# Band gap and electron affinity for a set of films with (100) faces that contain sulfur

This table gives calculated band gap and electron affinity for 11 films with (100) faces that contain sulfur. The method is PBE0@PBE, and the calculations were done in GPAW 26.7.0. Before these calculations, the structures had been relaxed with PBE.

| crystal | crystal structure | film | band gap (eV) | electron affinity (eV) |
|---|---|---|---|---|
| Cs3Na6B3S2O7(100) | – | 9 Å, S at the surface | 3.617 | 1.152 |
| Ba4In2Te2S5(100) | P4/mbm | 4.2 Å | 3.243 | 2.291 |
| K2S3(100) | Cmc2_1 | 14.7 Å | 3.090 | 2.675 |
| Cd3TeSeS(100) | Imm2 | 4.4 Å | 3.080 | 3.199 |
| Ge4Se5S3(100) | C2 | 5.1 Å | 2.988 | 3.799 |
| Al2SeS(100) | Pmn2_1 | 11.2 Å | 2.608 | 3.469 |
| NaBiSeS(100) | Pmn2_1 | 6.3 Å | 2.546 | 2.823 |
| In2SeS(100) | Pmn2_1 | 4.1 Å | 2.478 | 3.957 |
| Pb5TeS4(100) | C2/m | 12.4 Å | 1.968 | 3.354 |
| Sn3S2O4(100) | – | 7 Å, S at the surface | 1.773 | 5.316 |
| RuGeS(100) | Pmn2_1 | 7.4 Å | 0.431 | 4.434 |

The electron affinity ranges from 1.152 eV for Cs3Na6B3S2O7(100) to 5.316 eV for Sn3S2O4(100). In most pairs of crystals, the one with the larger electron affinity has the smaller band gap. Ge4Se5S3(100) and NaBiSeS(100) go against this. Although Ge4Se5S3(100) has the larger electron affinity of the two (3.799 eV and 2.823 eV), its band gap of 2.988 eV is larger than the 2.546 eV of NaBiSeS(100).